A table of crystals of space group Pa-3 with their lattice parameter a and shear modulus

Below are the lattice parameter a and shear modulus of 8 crystals of space group Pa-3. We calculated them with SevenNet-0, using SevenNet.

| crystal | a (Å) | shear modulus (GPa) |
|---|---|---|
| RuO2 | 4.90 | 82 |
| NiAs2 | 5.79 | 23 |
| PdSe2 | 6.24 | 5 |
| IrO2 | 4.93 | 97 |
| PdTe2 | 6.69 | 7 |
| PdAs2 | 6.10 | 13 |
| PtAs2 | 6.06 | 26 |
| TiO2 | 4.88 | 99 |

Compare the shear modulus with the lattice parameter a. In most cases the crystal whose shear modulus is higher has the smaller lattice parameter a. IrO2 is an exception. Its shear modulus is higher than that of RuO2 (97 GPa against 82 GPa). Yet its lattice parameter a is larger: 4.93 Å against 4.90 Å. Split the table in two. The 3 crystals that contain oxygen have a mean shear modulus of 93 GPa. The others have a mean of 15 GPa. Of all the crystals here, TiO2 has the highest shear modulus: 99 GPa. At the other end sits PdSe2, with 5 GPa. Going down a group gives no steady trend here: NiAs2 23 GPa, PdAs2 13 GPa, PtAs2 26 GPa. The shear modulus does not rise or fall all the way.